# Elastic constant C44, elastic constant C12 and minimum optical phonon frequency across crystals of the Cu3Au type

The table lists the elastic constant C44, elastic constant C12 and minimum optical phonon frequency of 9 crystals of the Cu3Au type, all calculated with PET-OMAD-S in UPET 0.3.1.

| crystal | C44 (GPa) | C12 (GPa) | min. optical phonon at Γ (cm⁻¹) |
|---|---|---|---|
| ZrRh3 | 135.25 | 165.6 | 155.4 |
| CuMo3 | 119.02 | 218.6 | 181.4 |
| LiAu3 | 50.06 | 98.6 | 90.8 |
| Cu3Sn | 37.21 | 92.4 | 100.3 |
| SrBi3 | 23.91 | 38.7 | 62.2 |
| YPb3 | 23.36 | 52.5 | 65.9 |
| CdAu3 | 21.26 | 120.8 | 71.1 |
| Mg3P | 20.10 | 43.6 | 69.8 |
| LaPb3 | 18.48 | 42.8 | 50.8 |

The elastic constant C12 is highest for CuMo3 at 218.6 GPa and lowest for SrBi3 at 38.7 GPa. The minimum optical phonon frequency and the elastic constant C12 tend to move together. Where the minimum optical phonon frequency is higher, the elastic constant C12 is mostly higher too. Compare Cu3Sn and CdAu3: the minimum optical phonon frequency is 100.3 cm⁻¹ for Cu3Sn and 71.1 cm⁻¹ for CdAu3, while the elastic constant C12 is 92.4 GPa and 120.8 GPa. Against the tendency, the elastic constant C12 of Cu3Sn is lower.